A table of bulk moduli for crystals with the rock-salt structure

The table lists the bulk moduli of 6 crystals with the rock-salt structure, calculated with r2SCAN+D4 in the unnamed plane-wave code. The mean atomic mass requires no calculation, since the formula alone fixes it.

```
crystal  mean atomic mass (u)  bulk modulus (GPa)
TaC                      96.5                 342
NbN                      53.5                 327
ZrN                      52.6                 265
TbN                      86.5                 156
LaN                      76.5                 133
CeN                      77.1                 124
```

Knowing the bulk modulus of a crystal in this set says little about its mean atomic mass. The bulk modulus ranges from 124 GPa for CeN to 342 GPa for TaC.